Using Quantum ESPRESSO at the rev-vdW-DF2 level, the volumes per atom were computed for 17 crystals of space group P-6m2, and the table below reports them. No calculation is needed for the mean atomic mass, since it follows from the formula alone.

| crystal | volume per atom (Å³) | mean atomic mass (u) |
|---|---|---|
| WMoTe2S2 | 21.44 | 99.9 |
| WSnTe2S2 | 23.95 | 103.6 |
| Ga2PN | 17.99 | 46.1 |
| NbW3Se8 | 20.95 | 106.3 |
| MoBiI | 25.72 | 143.9 |
| TiReMo2Se8 | 20.89 | 88.1 |
| InSe | 29.90 | 96.9 |
| CrWP2I2 | 20.08 | 91.9 |
| NbMoSe4 | 21.27 | 84.1 |
| ScTaP2Cl2 | 19.20 | 59.8 |
| TiReSe4 | 21.14 | 91.7 |
| SnPbSeS | 35.71 | 109.2 |
| ReTeSe | 22.87 | 130.9 |
| TaMoTe4 | 26.31 | 131.2 |
| ReWS4 | 17.83 | 83.0 |
| WMoTe4 | 25.66 | 131.7 |
| GaTe | 30.88 | 98.7 |

Among all entries, SnPbSeS shows the largest volume per atom and ReWS4 the smallest volume per atom, with values of 35.71 Å³ and 17.83 Å³ respectively. The two properties tend to move together: where the mean atomic mass is higher, the volume per atom is usually larger too. One exception is ReTeSe compared with InSe. Although the mean atomic mass of ReTeSe is higher, at 130.9 u against 96.9 u, its volume per atom of 22.87 Å³ is smaller than the 29.90 Å³ of InSe. The tendency is broken by MoBiI and SnPbSeS as well, since MoBiI has the higher mean atomic mass (143.9 u against 109.2 u) while its volume per atom, 25.72 Å³, is smaller than the 35.71 Å³ of SnPbSeS.